# A table of shear modulus, bulk modulus and density for crystals that contain cobalt

The following table collects shear modulus, bulk modulus and density for 10 crystals that contain cobalt. These are calculated values, obtained with LDA using GPAW.

```
crystal        structure  shear modulus (GPa)  bulk modulus (GPa)  density (g/cm³)
Al2Co       antifluorite                 55.5              133.22            4.362
TiCoBi      half-Heusler                 64.3              150.49           10.279
Al3Co         Cu3Au type                 70.3              143.63            4.480
CoSi2           fluorite                 75.6              204.09            5.177
Al2CoCu           P4/mmm                 81.8              171.76            6.254
AlCo3         Cu3Au type                 96.3              238.68            8.110
ScZrCo4Si4          Cmmm                107.9              196.25            6.216
Al2CoRu           P4/mmm                120.6              216.30            7.389
AlCo           CsCl type                123.1              208.95            6.499
Al4Co3Os           Im-3m                137.6              221.22            8.458
```

- Crystals with a higher bulk modulus tend to have a higher shear modulus as well.
- An exception is AlCo3. Its bulk modulus (238.68 GPa) is higher than that of AlCo (208.95 GPa), while its shear modulus (96.3 GPa) is lower than that of AlCo (123.1 GPa).
- The bulk modulus of AlCo3, 238.68 GPa, is the highest in the table, while that of Al2Co, 133.22 GPa, is the lowest.